For 11 crystals that contain zirconium, formation energies were computed with ABINIT at the PBEsol level and are collected below. Mean atomic masses follow directly from the chemical formulae and were not computed.

```
crystal	structure	formation energy (eV/atom)	mean atomic mass (u)
Mg2ZrTiO6	Fm-3m	-2.577	28.37
Ca2ZrTiO6	P4/mmm	-3.167	31.52
ZrNF	P-43m	-2.560	41.41
Ca2ZrPbO6	Fm-3m	-2.347	47.46
Rb2ZrCl6	Fm-3m	-2.042	52.76
Zr2HfNbS8	Pmm2	-1.215	59.19
ZrSi	Cmmm	-0.642	59.65
ZrSn2PbO6	Fm-3m	-1.542	63.18
Zr2Ru3MoSi3	Amm2	-0.791	73.98
ZrHfN2	P-6m2	-1.923	74.43
ZrWC2	P3m1	-0.009	74.77
```

A higher mean atomic mass mostly goes with a higher formation energy, though not in every case. An exception is ZrHfN2, whose mean atomic mass of 74.43 u exceeds that of ZrSi (59.65 u), yet whose formation energy (-1.923 eV/atom) is lower than that of ZrSi (-0.642 eV/atom). Among all entries, ZrWC2 has the highest formation energy at -0.009 eV/atom, while Ca2ZrTiO6 has the lowest at -3.167 eV/atom.